**Calculated volumes per atom of crystals of space group Cm**

Calculated values (PET-OMAD-S+D3(BJ), UPET 0.3.1) of the volumes per atom are tabulated for 13 crystals of space group Cm. Mean atomic masses are taken from the formulas, not from the calculations.

\begin{tabular}{lrr}
\hline
crystal & mean atomic mass (u) & volume per atom (Å³) \\
\hline
GaIn4As5 & 90.4 & 26.315 \\
KYCd2Cl8 & 53.0 & 25.809 \\
Al4Te2SeS & 59.3 & 25.343 \\
Ga2In2SbAsP2 & 78.5 & 24.594 \\
AlGaInAs3 & 72.7 & 23.733 \\
Sb4SeS5 & 72.6 & 22.756 \\
WMoS4 & 68.0 & 16.317 \\
La2TaSbO8 & 59.0 & 13.789 \\
ScAlIn2N4 & 44.7 & 13.521 \\
ScAl4GaN6 & 25.6 & 10.982 \\
Sc3AlInN5 & 34.7 & 10.628 \\
AlInBN3 & 32.4 & 9.906 \\
Sc2Al3Ga2N7 & 29.2 & 9.306 \\
\hline
\end{tabular}

The volume per atom ranges from 9.306 Å³ for Sc2Al3Ga2N7 to 26.315 Å³ for GaIn4As5. The mean atomic mass and the volume per atom tend to increase together. Against the tendency, the volume per atom of Sb4SeS5 is smaller than that of KYCd2Cl8 (22.756 Å³ against 25.809 Å³), although Sb4SeS5 has the higher mean atomic mass (72.6 u against 53.0 u). The 5 crystals that contain nitrogen have a mean volume per atom of 10.869 Å³, the others one of 22.332 Å³.